Table of maximum shift of a host atom and defect formation energy: point defects in crystals that contain arsenic

Below are the maximum shift of a host atom and defect formation energy of 14 point defects in crystals that contain arsenic, as calculated using PET-OMAD-S in UPET.

| crystal | crystal structure | defect | max. shift of a host atom (Å) | defect formation energy (eV) |
|---|---|---|---|---|
| Ag3AsS4 | P-43m | Ag interstitial, cell of 33 atoms | 1.3 | 0.8 |
| ZnGeAs2 | R3m | Li interstitial, cell of 29 atoms | 0.1 | -0.9 |
| Ge5As3 | Pm-3m | As-on-Ge antisite (next to 6 Ge), cell of 32 atoms | 0.0 | -0.5 |
| In2SbAs | P-4m2 | Cu interstitial, cell of 33 atoms | 0.1 | 0.9 |
| TaAs | WC type | B interstitial, cell of 37 atoms | 0.2 | 2.0 |
| Ag3As | P6_3/mmc | As interstitial, cell of 25 atoms | 0.7 | 1.5 |
| NiAs | NiAs type | Ni-on-As antisite, cell of 32 atoms | 0.1 | 2.1 |
| GaIn2As3 | Imm2 | As-on-Ga antisite, −1% biaxial strain in the (001) plane, cell of 30 atoms | 0.2 | 1.7 |
| Ga2SbAs | R3m | Ga vacancy (next to 4 As), cell of 31 atoms | 0.4 | 2.8 |
| GaAlAs2 | Cm | Ga vacancy (site 2 of 3), cell of 23 atoms | 0.3 | 3.3 |
| Ga6SbAsP4 | C222 | As-on-P antisite (site 2 of 2), cell of 48 atoms | 0.1 | 0.1 |
| Ba7Ga4As9 | Pmmn | Ba interstitial, cell of 41 atoms | 0.9 | 0.8 |
| In3As2N | P3m1 | As interstitial, cell of 25 atoms | 1.2 | 0.9 |
| In2AsN | R3m | As interstitial, cell of 29 atoms | 1.2 | 1.4 |

The defect formation energy and the maximum shift of a host atom do not appear to be related in any consistent way here. Of the crystals listed, the Ag interstitial in Ag3AsS4 has the largest maximum shift of a host atom (1.3 Å) and the As-on-Ge antisite in Ge5As3 the smallest (0.0 Å). Defect energies are given for neutral defects, with atoms exchanged with the pure elements.